### Results table: density and mean nearest-neighbour distance of crystals of space group Cm that contain tin

The table below lists the density and mean nearest-neighbour distance of 13 crystals of space group Cm that contain tin, calculated with GFN1-xTB in tblite 0.8.0. The mean atomic mass is not a calculated result. It follows directly from the formula.

```json
[
  {"crystal": "Si10SnC", "density (g/cm³)": 2.8, "mean atomic mass (u)": 34.30, "mean nearest-neighbour distance (Å)": 2.2782},
  {"crystal": "Si8GeSn2C", "density (g/cm³)": 3.4, "mean atomic mass (u)": 45.56, "mean nearest-neighbour distance (Å)": 2.3019},
  {"crystal": "Si5SnC4", "density (g/cm³)": 3.8, "mean atomic mass (u)": 30.72, "mean nearest-neighbour distance (Å)": 1.8889},
  {"crystal": "Si4Ge4SnC", "density (g/cm³)": 4.3, "mean atomic mass (u)": 53.36, "mean nearest-neighbour distance (Å)": 2.2690},
  {"crystal": "Si2Ge5Sn", "density (g/cm³)": 4.6, "mean atomic mass (u)": 67.25, "mean nearest-neighbour distance (Å)": 2.4627},
  {"crystal": "Si3GeSn3", "density (g/cm³)": 4.6, "mean atomic mass (u)": 73.29, "mean nearest-neighbour distance (Å)": 2.4847},
  {"crystal": "Si5Sn2Pb", "density (g/cm³)": 4.7, "mean atomic mass (u)": 73.13, "mean nearest-neighbour distance (Å)": 2.4975},
  {"crystal": "Si2Sn3", "density (g/cm³)": 4.8, "mean atomic mass (u)": 82.46, "mean nearest-neighbour distance (Å)": 2.5707},
  {"crystal": "Si4Ge4Sn3Pb", "density (g/cm³)": 5.0, "mean atomic mass (u)": 80.52, "mean nearest-neighbour distance (Å)": 2.4906},
  {"crystal": "SiSnC8", "density (g/cm³)": 5.1, "mean atomic mass (u)": 24.29, "mean nearest-neighbour distance (Å)": 1.6338},
  {"crystal": "Ge5Sn", "density (g/cm³)": 5.2, "mean atomic mass (u)": 80.31, "mean nearest-neighbour distance (Å)": 2.5033},
  {"crystal": "Ge7Sn3", "density (g/cm³)": 5.4, "mean atomic mass (u)": 86.45, "mean nearest-neighbour distance (Å)": 2.5257},
  {"crystal": "GeSn5", "density (g/cm³)": 5.7, "mean atomic mass (u)": 111.03, "mean nearest-neighbour distance (Å)": 2.6994}
]
```

Where mean nearest-neighbour distance is larger, mean atomic mass is usually higher too. Against the tendency, Si10SnC shows a larger mean nearest-neighbour distance than Si4Ge4SnC (2.2782 Å vs. 2.2690 Å), while its mean atomic mass is lower (34.30 u vs. 53.36 u). Mean nearest-neighbour distance ranges from 1.6338 Å for SiSnC8 up to 2.6994 Å for GeSn5. Whether every crystal listed here can actually be made is not something these calculations establish. Some of them exist only on paper.